Here we look at 15 point defects in crystals that contain phosphorus. Their substitution energy, change in volume per atom and distance to the site's neighbours were calculated in VASP 6.6.1 with PBEsol, and the table below shows the results.

| crystal | crystal structure | defect | substitution energy (eV) | change in volume (%) | mean distance to neighbours (Å) |
|---|---|---|---|---|---|
| B4PN3 | Pmm2 | Te-doped, cell of 32 atoms | 6.89 | 3.939 | 2.08 |
| BP | zinc blende | Hg-doped, cell of 54 atoms | 5.37 | 3.317 | 2.31 |
| Al2Ga3InP6 | Pmm2 | Pb-doped, cell of 24 atoms | 2.46 | 3.296 | 2.65 |
| NiWP | P-62m | S-doped, cell of 27 atoms | 1.69 | −0.016 | 2.22 |
| Ga6AsP5 | P3m1 | Ge-doped, cell of 36 atoms | 1.50 | 0.674 | 2.40 |
| BaIr2P2 | I4/mmm | Ca-doped, cell of 25 atoms | 0.73 | −1.789 | 3.55 |
| CoP3 | Im-3 | Pt-doped, cell of 32 atoms | 0.67 | 2.382 | 2.34 |
| AlGaAsP | P3m1 | In-doped, cell of 32 atoms | 0.55 | 1.454 | 2.54 |
| GaAlP2 | R3m | Se-doped, +4.5% biaxial strain in the (0001) plane, cell of 28 atoms | 0.29 | −0.425 | 2.58 |
| LiMgP | half-Heusler | As-doped, cell of 48 atoms | 0.11 | 0.577 | 2.63 |
| AlBP2 | P3m1 | Ge-doped, cell of 36 atoms | 0.05 | 3.137 | 2.45 |
| NiSi3P4 | Fmm2 | Ga-doped, +0.75% biaxial strain in the (110) plane, cell of 32 atoms | −0.06 | 0.212 | 2.33 |
| AlGa3P2N2 | P3m1 | S-doped, cell of 32 atoms | −0.07 | 4.306 | 2.42 |
| Ga2PN | P3m1 | O-doped, cell of 32 atoms | −1.65 | 1.185 | 2.15 |
| In3P2N | Pm | O-doped, cell of 24 atoms | −2.36 | 0.955 | 2.31 |

For this set of crystals, the change in volume per atom neither rises nor falls in any recognisable way with the substitution energy.

The defect energies are for neutral defects, with atoms exchanged with the pure elements.